# The minimum direct gaps of crystals that contain tin

For this part of the work we calculated the minimum direct gaps of 9 crystals that contain tin, using LDA (VWN) as implemented in FLEUR MaX-R8.1, and the results are collected in the table below. Before these calculations, the crystal structures had been relaxed with rVV10. No calculation stands behind the mean atomic mass, which we obtained from the formula of each crystal.

| crystal | structure | minimum direct gap (eV) | mean atomic mass (u) |
|---|---|---|---|
| SnS2 | R-3m | 1.1 | 60.94 |
| SnBiSbTe4 | R3m | 0.2 | 137.12 |
| GeSnTe2 | Pmn2_1 | 0.4 | 111.63 |
| CdSnO2 | P4mm | 1.2 | 65.78 |
| GeSnS2 | Pmn2_1 | 1.2 | 63.86 |
| SnO | Pmn2_1 | 2.1 | 67.35 |
| Sn4TeSeS2 | Pm | 0.8 | 93.19 |
| Sn2SeS | Amm2 | 0.4 | 87.11 |
| ZrSn3Se8 | P-3m1 | 0.6 | 89.93 |

Of all the entries, SnO shows the largest minimum direct gap, namely 2.1 eV, and SnBiSbTe4 the smallest, namely 0.2 eV. There is a general tendency for the minimum direct gap to be smaller where the mean atomic mass is higher, even if not every crystal follows it.

The comparison between SnO and SnS2 runs the other way. Although the mean atomic mass of SnO is higher, at 67.35 u against 60.94 u, its minimum direct gap is larger, at 2.1 eV against 1.1 eV. The comparison of Sn4TeSeS2 with Sn2SeS also runs against the trend, since Sn4TeSeS2 reaches a higher mean atomic mass (93.19 u versus 87.11 u) but its minimum direct gap (0.8 eV) is larger than that of Sn2SeS (0.4 eV). The 3 crystals that contain tellurium have a mean minimum direct gap of 0.5 eV, against 1.1 eV for the remaining ones.